For 6 crystals of space group Amm2, the volume per atom, effective electron mass and effective hole mass given below were obtained from MS2 calculations performed with VASP. It should be kept in mind that not all of these crystals are necessarily synthesisable. The calculations do not address this, and some of the structures are purely hypothetical.

| crystal | volume per atom (Å³) | electron mass (mₑ) | hole mass (mₑ) |
|---|---|---|---|
| TiSnO3 | 12.352 | 0.909 | 0.43 |
| PbTiO3 | 12.199 | 0.768 | 0.45 |
| Mg2CdHgSeS3 | 24.858 | 0.191 | 0.46 |
| Mg3CdSeS3 | 24.012 | 0.233 | 0.54 |
| TiGeO3 | 12.019 | 1.057 | 0.67 |
| Sr2TiPbO6 | 13.944 | 0.419 | 1.24 |

Of all entries, Mg2CdHgSeS3 shows the largest volume per atom, 24.858 Å³, and TiGeO3 the smallest, 12.019 Å³. Crystals with a larger volume per atom tend to have a smaller effective electron mass. Not all crystals follow this pattern. The volume per atom is larger for TiSnO3 (12.352 Å³) than for PbTiO3 (12.199 Å³), whereas the effective electron mass of TiSnO3 (0.909 mₑ) is larger than that of PbTiO3 (0.768 mₑ).